Density, formation energy and mean nearest-neighbour distance of crystals that contain tantalum: calculated values

The following table covers 7 crystals that contain tantalum. The density, formation energy and mean nearest-neighbour distance given there were calculated in GPAW 26.7.0 with PBEsol.

```
crystal     structure  density (g/cm³)  formation energy (eV/atom)  mean nearest-neighbour distance (Å)
YScTaNbO8          P2              6.2                     -3.2337                                1.955
Ta2Al12WMo       Pmmm              6.6                     -0.2517                                2.699
Ta3Al3C5     P6_3/mmc              9.4                     -0.3114                                2.081
TaNbAsP            Pm              9.7                     -0.8734                                2.535
Ti2TaNbRu4     P4/mmm             10.9                     -0.4975                                2.650
TaNbC2           C2/m             11.3                     -0.6673                                2.216
HfTaN2          P-3m1             14.3                     -1.2671                                2.237
```

The highest density belongs to HfTaN2 (14.3 g/cm³), and the lowest density to YScTaNbO8 (6.2 g/cm³). As far as this table shows, the mean nearest-neighbour distance gives no clear indication of the density.